The table lists the volume per atom, band gap on the k-point mesh and formation energy of 13 crystals of space group Cmcm that contain fluorine, which we calculate with PBE+U in VASP. Gaps under 0.1 eV are given as zero. Unlike the other columns, the mean atomic mass follows directly from the formula.

| crystal | volume per atom (Å³) | mean atomic mass (u) | gap on the k-point mesh (eV) | formation energy (eV/atom) |
|---|---|---|---|---|
| CrCoF5 | 13.25 | 29 | 2.7 | -2.694 |
| MnTlSnF7 | 15.62 | 51 | 3.2 | -2.739 |
| Li2VOF4 | 11.95 | 20 | 1.7 | -3.054 |
| Mg2FeOF4 | 12.61 | 25 | 3.1 | -3.188 |
| CsTiMnF7 | 15.30 | 37 | 2.5 | -3.391 |
| Rb2VF5 | 19.35 | 40 | 2.5 | -3.122 |
| CoAuSnF7 | 14.01 | 51 | 0.9 | -2.116 |
| VWO3F2 | 13.82 | 46 | 1.3 | -2.514 |
| NiSnSbF7 | 14.88 | 43 | 0.0 | -2.138 |
| RbMgCrF7 | 13.37 | 29 | 2.1 | -3.087 |
| NiAu2F5 | 14.53 | 68 | 0.0 | -1.375 |
| VMnTlF7 | 14.50 | 44 | 1.7 | -2.828 |
| LiGdF4 | 13.19 | 40 | 7.2 | -3.992 |

As a tendency, the table pairs a larger band gap on the k-point mesh with a lower formation energy. MnTlSnF7 and CsTiMnF7 go against this tendency. The band gap on the k-point mesh of MnTlSnF7 is larger (3.2 eV against 2.5 eV), yet its formation energy is higher (-2.739 eV/atom against -3.391 eV/atom).